**Calculated elastic constant C12, Young's modulus and longitudinal speed of sound of crystals that contain silicon**

We calculated the elastic constant C12, Young's modulus and longitudinal speed of sound of 13 crystals that contain silicon with PET-OMAD-S, using UPET 0.3.1, and the results are listed below. Unlike the other columns, the mean atomic mass is taken from the formula and not from the calculations.

```
crystal             C12 (GPa)  Young's modulus (GPa)  mean atomic mass (u)  longitudinal speed of sound (km/s)
SiS2 (I-42d)               -5                     37                    31                               4.317
CaSi2 (P4_132)             61                     38                    32                               5.715
Cu2HgSiSe4 (I-42m)         60                     62                    84                               3.923
BaAlSi (P-6m2)             31                     85                    64                               4.867
HfTi2SiC4 (P3m1)          127                    115                    44                               6.194
SiGe2C (P-4m2)             52                    164                    46                               6.469
TiNb3Si2C6 (P3m1)         127                    176                    38                               7.471
Hf2Si2SeS (P4mm)           94                    198                    87                               5.224
ZrFe2Si2 (I4/mmm)         117                    216                    52                               6.761
ScCo2Si2 (I4/mmm)         112                    237                    44                               7.242
ZrSi5C6 (R3)              151                    295                    25                               9.671
SiC (P-6m2)               103                    329                    20                              11.017
VMo4Si10 (I4/mmm)         119                    369                    48                               8.179
```

The highest elastic constant C12 in the table belongs to ZrSi5C6 (151 GPa). The lowest elastic constant C12 belongs to SiS2 (-5 GPa). On the whole, a higher longitudinal speed of sound goes with a higher elastic constant C12 in this table. Expect some exceptions. The tendency does not hold for SiC and HfTi2SiC4. The longitudinal speed of sound of SiC is 11.017 km/s and that of HfTi2SiC4 is 6.194 km/s, but the elastic constant C12 of SiC (103 GPa) is lower than that of HfTi2SiC4 (127 GPa).